The band gaps shown below were computed for 8 crystals of space group Imma using PBE in GPAW 26.7.0. The geometries were taken from an earlier relaxation with PBEsol. The mean atomic mass simply reflects the formula of each crystal and is not a calculated result.

| crystal | mean atomic mass (u) | band gap (eV) |
|---|---|---|
| TiVRe | 95.0 | 0.000 |
| TiSnS4 | 49.1 | 0.000 |
| Li2CoNiO4 | 24.4 | 0.000 |
| Cd2SnO4 | 58.2 | 0.244 |
| Pb4SeS3 | 125.5 | 0.309 |
| ZnGeSnO4 | 45.8 | 0.607 |
| La2HfTiO7 | 56.0 | 3.156 |
| LaYHf2O7 | 63.3 | 3.813 |

The 5 crystals that contain oxygen have a mean band gap of 1.564 eV, compared with 0.103 eV for the rest. Within this table, the mean atomic mass and the band gap show no clear relation to each other.